The table lists 9 crystals that contain aluminium with their volume per atom, density and formation energy. We calculate all values with SevenNet-0 in SevenNet.

| crystal | structure | volume per atom (Å³) | density (g/cm³) | formation energy (eV/atom) |
|---|---|---|---|---|
| TaAl12 | Im-3 | 16.889 | 3.8 | -0.1060 |
| TiAlO3 | P6_3/mmc | 10.576 | 3.9 | -2.7435 |
| Al2Ga2As3P | R3m | 22.893 | 4.1 | -0.4568 |
| Ti3Al | P6_3/mmc | 16.615 | 4.3 | -0.3281 |
| Al4BSb5 | Imm2 | 27.381 | 4.4 | 0.0111 |
| ScAl2GaAs4 | P4/mmm | 19.538 | 5.0 | -0.4703 |
| ScAlGa4In2O12 | P1 | 11.957 | 5.4 | -2.1603 |
| AlGa3Bi2As2 | Cm | 28.171 | 5.9 | -0.1303 |
| Ta3NbAl12 | Im-3m | 15.996 | 6.2 | -0.3814 |

We find no clear link between the volume per atom and the density in these crystals. We compute density as mean atomic mass over volume per atom. Mass in u divided by volume in Å³, times 1.6605, gives g/cm³. At the top of the density scale stands Ta3NbAl12, with 6.2 g/cm³. At the bottom stands TaAl12, with 3.8 g/cm³.